The density and volume per atom given below for 8 crystals of space group P4/nmm come from calculations with PBEsol in SIESTA. The mean atomic mass listed in the table is taken from the formula rather than from the calculations.

| crystal | density (g/cm³) | volume per atom (Å³) | mean atomic mass (u) |
|---|---|---|---|
| TaVN | 11.9 | 11.4 | 81.97 |
| ScHfAl | 6.5 | 21.4 | 83.48 |
| NaZnSb | 5.0 | 23.4 | 70.04 |
| Cd2TeSe | 7.1 | 25.1 | 107.85 |
| LaAgSb2 | 7.9 | 25.6 | 122.58 |
| InSb | 7.0 | 28.0 | 118.29 |
| BaIF | 5.6 | 28.0 | 94.41 |
| Bi | 10.3 | 33.7 | 208.98 |

The volume per atom is largest for Bi (33.7 Å³) and smallest for TaVN (11.4 Å³). As a rule, though not in every case, the crystals with a larger volume per atom are also those with a higher mean atomic mass. BaIF and LaAgSb2 go against this tendency: with a volume per atom of 28.0 Å³, BaIF exceeds LaAgSb2 (25.6 Å³) in this respect, yet its mean atomic mass, 94.41 u, is lower than that of LaAgSb2, 122.58 u.